Results for crystals of space group P-6m2 that contain antimony: Fermi velocity, lattice parameter a and density

We start with 8 crystals of space group P-6m2 that contain antimony. Their Fermi velocity, lattice parameter a and density were calculated with vdW-DF-cx in SIESTA 5.4.2, and the table shows the results. The column with the mean atomic mass follows from the formula alone, not from the calculations.

\begin{tabular}{lrrrr}
\hline
crystal & mean Fermi velocity (×10⁵ m/s) & a (Å) & mean atomic mass (u) & density (g/cm³) \\
\hline
Cu2SnSb & 8.39 & 4.210 & 91.9 & 7.896 \\
InNi2Sb & 6.22 & 3.958 & 88.5 & 8.645 \\
InCu2Sb & 10.02 & 4.151 & 90.9 & 8.045 \\
InAu2Sb & 9.69 & 4.339 & 157.6 & 11.440 \\
BSbN2 & 3.42 & 3.384 & 40.1 & 5.425 \\
Cu2AgSb & 8.58 & 4.127 & 89.2 & 8.253 \\
Pd2BiSb & 8.52 & 4.213 & 135.9 & 10.337 \\
InCo2Sb & 3.73 & 3.998 & 88.6 & 8.675 \\
\hline
\end{tabular}

Of all the crystals in the table, InAu2Sb has the largest lattice parameter a, at 4.339 Å, and BSbN2 the smallest lattice parameter a, at 3.384 Å. The lattice parameter a and the mean atomic mass put these crystals in the same order: the ranking by one is identical to the ranking by the other.